The 11 point defects in crystals that contain germanium in the table were treated with r2SCAN in the unnamed plane-wave code, and their substitution energy, density of states near the Fermi level, change in volume per atom and distance to the site's neighbours are given as calculated.

| crystal | crystal structure | defect | substitution energy (eV) | DOS within 0.4 eV of the Fermi level (states/eV per atom) | change in volume (%) | mean distance to neighbours (Å) |
|---|---|---|---|---|---|---|
| Ge | R-3 | B-doped, cell of 32 atoms | 1.34 | 0.11 | -3.1 | 2.1619 |
| Si4GeC3 | Pm | B-doped, cell of 32 atoms | 1.21 | 0.06 | -2.3 | 1.8547 |
| Ta2NbGe6 | C222 | V-doped, cell of 36 atoms | 0.33 | 0.33 | -0.7 | 2.7487 |
| Cu2GeSe3 | Imm2 | As-doped, cell of 30 atoms | 0.86 | 0.23 | -0.2 | 2.3382 |
| GeSn | Imm2 | P-doped, cell of 30 atoms | 0.38 | 0.13 | -0.1 | 2.5635 |
| Ta2W2Si7Ge | Cm | Al-doped, cell of 48 atoms | -0.14 | 0.23 | 0.1 | 2.6707 |
| PdPt3Si2Ge2 | Pm | Al-doped, cell of 32 atoms | -0.90 | 0.24 | 0.1 | 2.6562 |
| SnGeSiC | R3m | N-doped, cell of 28 atoms | -0.35 | 0.11 | 0.4 | 1.8192 |
| LaIrGe | I4_1md | Cd-doped, cell of 30 atoms | 1.07 | 0.61 | 1.2 | 2.6070 |
| Ge3C | R3m | Sb-doped, cell of 48 atoms | 0.77 | 0.12 | 1.3 | 2.4613 |
| W3Si5Ge | Fmm2 | Zr-doped, cell of 27 atoms | 0.14 | 0.19 | 2.2 | 2.6908 |

Among these crystals, the density of states near the Fermi level is highest for Cd-doped LaIrGe (0.61 states/eV per atom) and lowest for B-doped Si4GeC3 (0.06 states/eV per atom). Ordered by distance to the site's neighbours, the crystals fall roughly into the same order of density of states near the Fermi level. Compared with Cd-doped LaIrGe, Zr-doped W3Si5Ge has a larger distance to the site's neighbours (2.6908 Å against 2.6070 Å) but a lower density of states near the Fermi level (0.19 states/eV per atom against 0.61 states/eV per atom), contrary to the trend.